Densities of states near the Fermi level of crystals that contain nickel

Calculation setup: RPBE, code SIESTA. The table gives densities of states near the Fermi level for 7 crystals that contain nickel. The input structures are PBE-relaxed. Unlike the other columns, mean atomic mass follows from the formula and was not calculated.

```
crystal	DOS within 0.2 eV of the Fermi level (states/eV per atom)	mean atomic mass (u)
InNi3 (Cu3Au type)	0.992	72.72
MnFeCo2Ni4 (Pmm2)	0.846	57.93
LaNi2SiBi (I4mm)	0.612	98.67
YNi2B2C (I4/mmm)	0.498	39.99
NiPtSi (P3m1)	0.399	93.95
Al2NiCu (P-6m2)	0.394	44.05
Ni3Pd2PtSi3 (Amm2)	0.253	74.25
```

The highest density of states near the Fermi level in the table belongs to InNi3 (0.992 states/eV per atom), the lowest to Ni3Pd2PtSi3 (0.253 states/eV per atom). Sorted by density of states near the Fermi level, the mean atomic mass values are scattered without a clear pattern. Splitting the table, the 3 crystals that contain silicon average 0.421 states/eV per atom in density of states near the Fermi level, against 0.682 states/eV per atom for all others.